Calculated mean nearest-neighbour distance and surface energy of films that contain germanium

Each of the 6 films that contain germanium in the table was calculated with rigid-ion Morse using LAMMPS, and the columns give their mean nearest-neighbour distance and surface energy.

| crystal | crystal structure | film | mean nearest-neighbour distance (Å) | surface energy (J/m²) |
|---|---|---|---|---|
| BaGeO3(001) | P2_12_12_1 | 12.8 Å | 1.894 | 0.5 |
| GeSnO4(001) | I4_1/a | 5.5 Å | 1.790 | 1.0 |
| MgGeO3(001) | C2/m | 11.9 Å | 1.834 | 1.1 |
| Zn2GeO4(110) | I-42d | 10.1 Å | 1.773 | 1.3 |
| Ti2GeSnO8(001) | Immm | 9.8 Å | 1.881 | 1.8 |
| Li4SiGeO6(010) | Cm | 4.7 Å | 1.731 | 0.8 |

No clear trend links the mean nearest-neighbour distance to the surface energy among the entries listed. Of the crystals listed, BaGeO3(001) has the largest mean nearest-neighbour distance, 1.894 Å, and Li4SiGeO6(010) the smallest, 1.731 Å.